Properties of crystals of space group Amm2: formation energies

This table contains formation energies of 10 crystals of space group Amm2, computed at the SevenNet-0 level with SevenNet 0.13.0. The mean atomic mass is derived from the chemical formula rather than from the calculations.

| crystal | mean atomic mass (u) | formation energy (eV/atom) |
|---|---|---|
| FeCoB2 | 34 | −0.4139 |
| LiMg14Hf | 33 | 0.0527 |
| Cr2WB3 | 53 | −0.5605 |
| TaVS5 | 56 | −0.4827 |
| SrTaPbBiO6 | 78 | −2.0935 |
| Sr2HfPbO6 | 66 | −2.5218 |
| ScPb2BiO6 | 76 | −1.6145 |
| Al4SiSnO10 | 26 | −2.6559 |
| FeCu2Sn | 75 | 0.0512 |
| AuPd5Sn2 | 121 | −0.4382 |

No consistent tendency links the mean atomic mass to the formation energy among the listed crystals. The mean formation energy is −2.2214 eV/atom for the 4 crystals that contain oxygen and −0.2986 eV/atom for all others.